Unnamed-code calculations with r2SCAN give the band gaps of the 10 crystals that contain sulfur listed here. The underlying crystal structures were obtained by relaxation with rVV10. The mean atomic mass requires no calculation beyond the formula.

| crystal | structure | band gap (eV) | mean atomic mass (u) |
|---|---|---|---|
| Hg8WSe6S | P3m1 | 0.00 | 143.4 |
| PtSeS | Cm | 0.00 | 102.0 |
| WMoSe3S | P3m1 | 0.72 | 91.5 |
| Ta2W2Te4SeS3 | P3m1 | 0.00 | 117.9 |
| Ge2SeS | Amm2 | 0.87 | 64.1 |
| VMoS4 | C2/m | 0.00 | 45.9 |
| Sn2SeS | Amm2 | 0.65 | 87.1 |
| Pb2SeS | Amm2 | 1.12 | 131.4 |
| In3GeSbS7 | P3m1 | 0.36 | 63.6 |
| NbWTe2S2 | P3m1 | 0.00 | 99.3 |

Replacing one element by its heavier group neighbours changes the band gap without a consistent direction: Ge2SeS 0.87 eV, Sn2SeS 0.65 eV, Pb2SeS 1.12 eV. Across the table, the band gap gives little indication of the mean atomic mass.